Computed Fermi velocity, density of states near the Fermi level and volume per atom for crystals that contain molybdenum

Using AM05 in SIESTA, we calculated the Fermi velocity, density of states near the Fermi level and volume per atom of 11 crystals that contain molybdenum, and the results are listed below. Mean atomic mass needs no calculation of the crystal. It is fixed by the formula.

```
crystal            mean atomic mass (u)  mean Fermi velocity (×10⁵ m/s)  DOS within 0.2 eV of the Fermi level (states/eV per atom)  volume per atom (Å³)
TiMoN2 (P-6m2)                     43.0                            2.73                                                      0.579                   9.6
Al2Mo (I4/mmm)                     50.0                            3.04                                                      0.948                  15.1
NbMoCN (P3m1)                      53.7                            3.44                                                      0.293                  10.5
HfMoN2 (P4/mmm)                    75.6                            5.13                                                      0.604                  10.7
TaMoN2 (P-6m2)                     76.2                            3.62                                                      0.506                  10.2
NbMo2 (CdI2 type)                  94.9                            5.79                                                      0.892                  16.4
NbMo2 (Fmmm)                       94.9                            7.86                                                      0.533                  16.0
WMoN (R3m)                         97.9                            4.11                                                      0.539                  11.8
NbWMo2 (Cmmm)                     117.2                            7.50                                                      0.451                  15.9
WMo (CsCl type)                   139.9                            6.42                                                      0.531                  15.5
TaRuWMo (F-43m)                   140.5                            4.02                                                      0.756                  15.4
```

The largest volume per atom in the table belongs to NbMo2 (CdI2 type) (16.4 Å³). The smallest volume per atom belongs to TiMoN2 (9.6 Å³). In most cases, the crystals with a larger volume per atom also show a higher Fermi velocity. Exceptions exist. Take Al2Mo: its volume per atom, 15.1 Å³, is larger than that of HfMoN2, 10.7 Å³. Yet its Fermi velocity, 3.04 ×10⁵ m/s, is lower than that of HfMoN2, 5.13 ×10⁵ m/s.